Below you'll find density of states at the Fermi level, volume per atom, Fermi velocity and density for 7 crystals of two elements. These are calculated values. I used VASP 6.6.1 with LAK.

```
crystal    structure  DOS at the Fermi level (states/eV per atom)  volume per atom (Å³)  mean Fermi velocity (×10⁵ m/s)  density (g/cm³)
TaNb            Cmmm                                         1.39                 19.14                            5.32            11.88
NiRu       CsCl type                                         1.02                 12.65                            4.97            10.48
NbW             Cmmm                                         0.75                 17.46                            6.46            13.16
TaW3           Fm-3m                                         0.38                 16.70                            7.43            18.21
ZrN        rock salt                                         0.34                 12.39                           10.23             7.05
HfN        rock salt                                         0.30                 11.76                           10.95            13.59
TaC      zinc blende                                         0.30                 14.26                            7.96            11.23
```

There is a rough inverse trend. A higher density of states at the Fermi level mostly comes with a lower Fermi velocity. It doesn't hold for every pair. TaNb has a density of states at the Fermi level of 1.39 states/eV per atom and NiRu one of 1.02 states/eV per atom. Still, the Fermi velocity of TaNb (5.32 ×10⁵ m/s) is higher than that of NiRu (4.97 ×10⁵ m/s).